**Calculated values of lattice parameter c and Poisson's ratio across crystals of space group P2/m that contain tin**

Below we give the lattice parameter c and Poisson's ratio for 9 crystals of space group P2/m that contain tin, as calculated with PET-OMat-S in UPET 0.3.1.

<table>
<tr><th>crystal</th><th>c (Å)</th><th>Poisson's ratio</th></tr>
<tr><td>InCuAu2Sn4</td><td>7.845</td><td>0.412</td></tr>
<tr><td>Au3PdSn4</td><td>7.620</td><td>0.398</td></tr>
<tr><td>CuAu3Sn4</td><td>7.607</td><td>0.351</td></tr>
<tr><td>Ni4Hg3Sn3</td><td>7.765</td><td>0.343</td></tr>
<tr><td>CoNi2AuSn4</td><td>7.135</td><td>0.340</td></tr>
<tr><td>V4GeSn3</td><td>7.253</td><td>0.332</td></tr>
<tr><td>CoNiAu2Sn4</td><td>7.221</td><td>0.325</td></tr>
<tr><td>Sn4Te2SeS</td><td>7.576</td><td>0.294</td></tr>
<tr><td>PdSnTe2S2</td><td>6.824</td><td>0.274</td></tr>
</table>

With 0.412, InCuAu2Sn4 reaches the highest Poisson's ratio of the set. PdSnTe2S2 marks the other end with 0.274. The Poisson's ratio and the lattice parameter c follow a common trend: where the Poisson's ratio is higher, the lattice parameter c is usually larger too.

One exception is CoNi2AuSn4: its Poisson's ratio is higher than that of Sn4Te2SeS (0.340 against 0.294), yet its lattice parameter c is smaller (7.135 Å against 7.576 Å). Averaged over the 5 crystals that contain gold, the Poisson's ratio is 0.365. The other crystals give a mean of 0.311.